Films that contain aluminium and their calculated mean nearest-neighbour distance, surface energy, band gap and electron affinity

The mean nearest-neighbour distance, surface energy, band gap and electron affinity of 9 films that contain aluminium were calculated with PBE+D3(BJ), using CP2K 2026.2, and are collected in the table.

```
crystal               crystal structure    film  mean nearest-neighbour distance (Å)  surface energy (J/m²)  band gap (eV)  electron affinity (eV)
Al2AsP(11-20)                       R3m   5.9 Å                                2.372                  1.113            0.3                    5.03
Al2GaAs2P(010)                     Imm2   6.0 Å                                2.405                  1.051            0.4                    4.89
GaAlSb2(11-20)                      R3m   8.8 Å                                2.664                  0.699            0.7                    3.95
AlGaBiAs(11-20)                     R3m   8.6 Å                                2.541                  0.545            0.7                    3.86
AlAs(110)                   zinc blende  12.2 Å                                2.448                  0.981            1.1                    4.13
AlGa2In3As3P3(10-10)               P31m  12.3 Å                                2.451                  0.572            1.1                    3.79
Al2GaB3P3N3(10-10)                 P31m  14.3 Å                                1.737                  1.703            1.4                    3.63
AlAgSeS(010)                         Cc  12.5 Å                                2.356                  0.606            1.8                    4.07
Al2GaN3(010)                       Imm2  18.7 Å                                1.881                  2.707            2.4                    3.25
```

A larger band gap generally goes with a smaller electron affinity in this set. AlAgSeS(010) and AlGa2In3As3P3(10-10) depart from this tendency. AlAgSeS(010) has the larger band gap (1.8 eV against 1.1 eV), yet its electron affinity (4.07 eV) is larger than that of AlGa2In3As3P3(10-10) (3.79 eV). A similar departure occurs for AlAs(110) and GaAlSb2(11-20). Although AlAs(110) has the larger band gap (1.1 eV, compared with 0.7 eV for GaAlSb2(11-20)), the electron affinity of AlAs(110) is larger, at 4.13 eV against 3.95 eV. With 5.03 eV, Al2AsP(11-20) shows the largest electron affinity of the crystals listed, whereas Al2GaN3(010) shows the smallest electron affinity, 3.25 eV.